For 10 crystals that contain magnesium, we calculate the minimum direct gaps with HSE06@PBE, running the calculations in GPAW 26.7.0, and collect the results in the table below. All calculations start from crystal structures that LDA has already relaxed. One column, the mean atomic mass, stands apart: the formula determines it, not the calculations.

| crystal | structure | minimum direct gap (eV) | mean atomic mass (u) |
|---|---|---|---|
| MgPbSe2 | P3m1 | 2.00 | 97 |
| Mg5CdTe6 | C2 | 1.82 | 83 |
| Mg2HfPbO6 | Amm2 | 2.57 | 53 |
| Mg3Cd5O8 | Pm | 1.66 | 48 |
| Mg2ZrSnS2O4 | I4/m | 3.48 | 39 |
| Mg3Zn5O8 | Amm2 | 3.34 | 33 |
| Mg7ZnO8 | Cmmm | 6.23 | 23 |
| MgF2 | Pa-3 | 9.67 | 21 |
| MgO | Pm-3n | 4.58 | 20 |
| MgSiO3 | Pbcn | 6.77 | 20 |

No crystal here has a minimum direct gap above that of MgF2, 9.67 eV, and none falls below that of Mg3Cd5O8, 1.66 eV. Crystals with a larger minimum direct gap mostly have a lower mean atomic mass. With a minimum direct gap of 2.00 eV, MgPbSe2 outranks Mg3Cd5O8 at 1.66 eV. Its mean atomic mass, however, comes out higher: 97 u for MgPbSe2 against 48 u for Mg3Cd5O8.